**Table of density and mean nearest-neighbour distance for crystals of three elements**

The table below gives the density and mean nearest-neighbour distance of 14 crystals of three elements, all calculated with MACE-MPA-0 in MACE.

```
crystal          density (g/cm³)  mean nearest-neighbour distance (Å)
W4GeC3 (P-43m)            11.310                               2.1229
CoAg2Sn (F-43m)            9.674                               2.7990
ReWO6 (P4/mbm)             6.988                               1.9093
CuAgO (Cmme)               6.580                               1.9396
LaYO3 (Cm)                 5.910                               2.3157
Al2GaNi2 (P3m1)            5.759                               2.4313
MgNiO2 (P3m1)              4.919                               2.1237
ZnBeSe2 (P3m1)             4.657                               2.3133
ZrTiSi4 (F222)             4.562                               2.6112
SrCa2Te3 (Immm)            4.411                               3.2135
Cu2GeS3 (Cm)               4.357                               2.2454
MgCu4S5 (R3m)              3.840                               2.2920
K3AuO (Pm-3m)              3.748                               2.8531
SnSiO4 (P6_3)              2.953                               1.6817
```

At one end of the range stands SrCa2Te3, with a mean nearest-neighbour distance of 3.2135 Å. At the other stands SnSiO4, with 1.6817 Å. Within this set, knowing the density of a crystal says little about its mean nearest-neighbour distance. With a density of 4.411 g/cm³, SrCa2Te3 nearly matches Cu2GeS3 (4.357 g/cm³). Its mean nearest-neighbour distance of 3.2135 Å, however, is clearly different from the 2.2454 Å of Cu2GeS3.